## Table of layer spacing and minimum direct gap for sheets that contain phosphorus

The table below lists the layer spacing and minimum direct gap of 6 sheets that contain phosphorus. All values were calculated with r2SCAN+D3(BJ) in the unnamed plane-wave code.

| crystal | form | layer spacing (Å) | minimum direct gap (eV) |
|---|---|---|---|
| TiPBr | 3 layers | 6.0851 | 0.47 |
| Sn2AsPCl2 | 2 layers | 6.5378 | 0.69 |
| ZrTiP2Cl2 | 3 layers | 6.0046 | 0.88 |
| Ge3As2P | 2 layers | 6.7871 | 1.35 |
| AgBiP2Se6 | 2 layers | 6.7359 | 1.90 |
| MgPSe3 | 2 layers | 6.7423 | 2.47 |

The minimum direct gap and the layer spacing tend to go together here. Where the minimum direct gap is larger, the layer spacing is mostly larger as well. ZrTiP2Cl2 and TiPBr show an exception. The minimum direct gap is larger for ZrTiP2Cl2 (0.88 eV, against 0.47 eV for TiPBr), yet the layer spacing of ZrTiP2Cl2 is smaller: 6.0046 Å against 6.0851 Å. Among these crystals the layer spacing is largest for Ge3As2P and smallest for ZrTiP2Cl2, with values of 6.7871 Å and 6.0046 Å.